## Films with (100) faces: electron affinity and minimum direct gap

SIESTA calculations at the PBEsol+D3(BJ) level gave the electron affinity and minimum direct gap of 6 films with (100) faces shown in the table. All structures used here had previously been relaxed with r2SCAN.

```json
[
  {"crystal": "In5Sb2P3(100)", "crystal structure": "Imm2", "film": "4.3 Å", "electron affinity (eV)": 3.49, "minimum direct gap (eV)": 1.6},
  {"crystal": "Al2CuAsSe2(100)", "crystal structure": "I-4m2", "film": "3.9 Å", "electron affinity (eV)": 3.73, "minimum direct gap (eV)": 1.0},
  {"crystal": "MgGa2SiN4(100)", "crystal structure": "I-42m", "film": "11.4 Å", "electron affinity (eV)": 5.57, "minimum direct gap (eV)": 0.2},
  {"crystal": "AlIn2Sb3(100)", "crystal structure": "I-4m2", "film": "6.8 Å", "electron affinity (eV)": 4.45, "minimum direct gap (eV)": 0.6},
  {"crystal": "Ga2InSb3(100)", "crystal structure": "I-4m2", "film": "8.9 Å", "electron affinity (eV)": 3.87, "minimum direct gap (eV)": 0.6},
  {"crystal": "Al2InSb3(100)", "crystal structure": "Imm2", "film": "8.9 Å", "electron affinity (eV)": 3.85, "minimum direct gap (eV)": 1.0}
]
```

In5Sb2P3(100) has the largest minimum direct gap (1.6 eV) and MgGa2SiN4(100) the smallest (0.2 eV). The minimum direct gap and the electron affinity tend to change in opposite directions: crystals with a larger minimum direct gap mostly have a smaller electron affinity.